For 12 crystals of three elements, the table gives the net spin moments per atom as r2SCAN calculations in VASP yield them. The crystal structures rest on a relaxation with PBE+U, carried out before the present calculations. The formula alone determines the mean atomic mass, so this column is not a calculated result.

| crystal | net moment per atom (μB) | mean atomic mass (u) |
|---|---|---|
| Ni4Bi2O9 (P2_1) | 0.00 | 53.11 |
| FeHgF5 (C2/c) | 0.00 | 50.20 |
| Rb3Fe2O4 (Fdd2) | 1.00 | 48.01 |
| Fe2HgF6 (P4_2/mnm) | 0.00 | 47.36 |
| V2ZnO4 (I4_1/a) | 0.57 | 33.04 |
| Mn3AsO7 (R3m) | 1.09 | 31.98 |
| GaNiF5 (Cmcm) | 0.00 | 31.92 |
| Rb2V8O17 (C2/m) | 0.30 | 31.50 |
| VCr3O6 (R3) | 0.10 | 30.29 |
| CoNiF6 (P4_2nm) | 0.38 | 28.95 |
| Na2CoO2 (C2/c) | 0.20 | 27.38 |
| V2Al4O9 (Pbam) | 0.00 | 23.59 |

We find no clear connection between the net spin moment per atom and the mean atomic mass among these crystals.